Table of maximum gap near the Fermi level and change in volume per atom for arsenic-doped crystals that contain sulfur

For 12 arsenic-doped crystals that contain sulfur, PBE calculations in the unnamed plane-wave code yield the maximum gap near the Fermi level and change in volume per atom shown in the table.

| crystal | crystal structure | defect | max. gap near the Fermi level (eV) | change in volume (%) |
|---|---|---|---|---|
| Ga4GeS8 | C2/m | As-doped, cell of 39 atoms | 0.241 | -1.608 |
| Pb3TeS2 | P-3m1 | As-doped, cell of 24 atoms | 0.303 | -2.449 |
| AlCuSeS | Cm | As-doped, −2.25% biaxial strain in the (11-20) plane, cell of 36 atoms | 0.382 | -0.218 |
| Sc4Se2SO3 | C2 | As-doped, cell of 40 atoms | 0.398 | 0.046 |
| Zn3Cd8HgSe10S2 | P1 | As-doped, cell of 24 atoms | 0.417 | -0.250 |
| MnS | R-3m | As-doped, cell of 28 atoms | 0.518 | 0.042 |
| MgCd4Te4S | Cm | As-doped, cell of 50 atoms | 0.743 | -0.946 |
| ZnCd3SeS3 | Pmm2 | As-doped, cell of 32 atoms | 0.748 | 0.792 |
| NaBiS2 | R-3m | As-doped, cell of 28 atoms | 1.182 | 0.734 |
| MgCdS2 | P3m1 | As-doped, cell of 36 atoms | 1.300 | 0.800 |
| ZnS | wurtzite | As-doped, cell of 36 atoms | 1.706 | 0.839 |
| MgS | rock salt | As-doped, cell of 54 atoms | 1.961 | 0.795 |

Crystals with a larger change in volume per atom mostly have a larger maximum gap near the Fermi level as well. As-doped Sc4Se2SO3 and As-doped MgCd4Te4S go the other way. As-doped Sc4Se2SO3 has the larger change in volume per atom, 0.046 % against -0.946 %, and still its maximum gap near the Fermi level is smaller, 0.398 eV against 0.743 eV. Similar changes in volume per atom, 0.792 % for As-doped ZnCd3SeS3 and 0.795 % for As-doped MgS, go with distinct maximum gaps near the Fermi level, 0.748 eV and 1.961 eV.